# Table of distance to the site's neighbours, change in volume per atom and substitution energy, point defects in crystals that contain titanium

Below are 13 point defects in crystals that contain titanium with their distance to the site's neighbours, change in volume per atom and substitution energy. Each value was computed in UPET 0.3.1 at the PET-OMAD-S level.

<table>
<tr><th>crystal</th><th>crystal structure</th><th>defect</th><th>mean distance to neighbours (Å)</th><th>change in volume (%)</th><th>substitution energy (eV)</th></tr>
<tr><td>Ti8Si7Ge</td><td>C2/m</td><td>As-doped, cell of 32 atoms</td><td>2.798</td><td>1.40</td><td>0.1</td></tr>
<tr><td>TiMoC2</td><td>R-3m</td><td>Nb-doped, cell of 28 atoms</td><td>2.185</td><td>0.75</td><td>-1.2</td></tr>
<tr><td>TiTaCN</td><td>R3m</td><td>V-doped, cell of 52 atoms</td><td>2.144</td><td>-0.31</td><td>1.4</td></tr>
<tr><td>TiNbAl2Ru4</td><td>R-3m</td><td>Ta-doped, cell of 32 atoms</td><td>2.632</td><td>-0.02</td><td>-0.3</td></tr>
<tr><td>ZrTiC2</td><td>R-3m</td><td>Sc-doped, cell of 28 atoms</td><td>2.270</td><td>1.47</td><td>1.1</td></tr>
<tr><td>Ti10Ga6C</td><td>P-31m</td><td>Zn-doped, cell of 51 atoms</td><td>2.799</td><td>-0.12</td><td>1.0</td></tr>
<tr><td>HfTi3Be4Si4</td><td>P2/m</td><td>Y-doped, cell of 24 atoms</td><td>2.763</td><td>4.41</td><td>0.4</td></tr>
<tr><td>HfTiGa4</td><td>I-4m2</td><td>Hg-doped, cell of 24 atoms</td><td>2.862</td><td>1.55</td><td>0.8</td></tr>
<tr><td>TiW3C2N2</td><td>P3m1</td><td>B-doped, cell of 32 atoms</td><td>2.192</td><td>0.40</td><td>-0.2</td></tr>
<tr><td>TiSi2</td><td>Fddd</td><td>Ta-doped, cell of 36 atoms</td><td>2.684</td><td>0.35</td><td>0.2</td></tr>
<tr><td>HfTi4N5</td><td>R-3m</td><td>Na-doped, cell of 40 atoms</td><td>2.248</td><td>-0.39</td><td>2.4</td></tr>
<tr><td>Zr3TiC4</td><td>Pm-3m</td><td>Cl-doped, cell of 32 atoms</td><td>2.460</td><td>2.65</td><td>-0.3</td></tr>
<tr><td>TiNb3Al2C2</td><td>P3m1</td><td>P-doped, cell of 32 atoms</td><td>2.309</td><td>2.84</td><td>1.4</td></tr>
</table>

Plotted against the change in volume per atom, the substitution energy shows no clear pattern. The substitution energy spans from -1.2 eV for Nb-doped TiMoC2 to 2.4 eV for Na-doped HfTi4N5.

Defect energies here are for neutral defects. Atoms are exchanged with the pure elements.